Here are 14 films with (11-20) faces with their mean nearest-neighbour distance, surface energy and work function. None of these numbers were measured. They come from r2SCAN calculations run in the unnamed code.

| crystal | crystal structure | film | mean nearest-neighbour distance (Å) | surface energy (J/m²) | work function (eV) |
|---|---|---|---|---|---|
| InB3Sb2P2(11-20) | R3m | 5.6 Å | 2.114 | 0.80 | 5.1 |
| MoSiC2(11-20) | P6_3mc | 7.8 Å | 1.884 | 1.96 | 4.6 |
| Al3Cu2(11-20) | P-3m1 | 8.2 Å | 2.471 | 1.10 | 4.5 |
| NbWCN(11-20) | P3m1 | 7.3 Å | 2.109 | 3.48 | 4.4 |
| NbGe2(11-20) | P6_222 | 10.7 Å | 2.640 | 1.71 | 4.2 |
| RuMo(11-20) | WC type | 6.8 Å | 2.582 | 2.81 | 4.1 |
| HfMoN2(11-20) | P-6m2 | 7.4 Å | 2.101 | 1.66 | 4.0 |
| TaNbC2(11-20) | P-6m2 | 3.7 Å | 2.053 | 2.29 | 3.9 |
| ZrNbN2(11-20) | P-6m2 | 9.2 Å | 2.141 | 2.48 | 3.9 |
| TiNbCN(11-20) | R3m | 9.2 Å | 2.074 | 2.96 | 3.5 |
| Ti6NO2(11-20) | P-31m | 5.1 Å | 2.002 | 2.72 | 3.4 |
| ZrHf(11-20) | WC type | 6.3 Å | 3.015 | 1.89 | 3.0 |
| ZrHfTiN3(11-20) | P3m1 | 9.4 Å | 2.119 | 2.76 | 2.9 |
| SrZrO2(11-20) | R3m | 3.6 Å | 2.185 | 0.49 | 2.6 |

At the top for work function stands InB3Sb2P2(11-20), with 5.1 eV. At the bottom stands SrZrO2(11-20), with 2.6 eV. Does the surface energy follow the work function here? Not in any clear way. Group the crystals by whether they contain zirconium. The 4 that do have a mean work function of 3.1 eV. The others have 4.2 eV.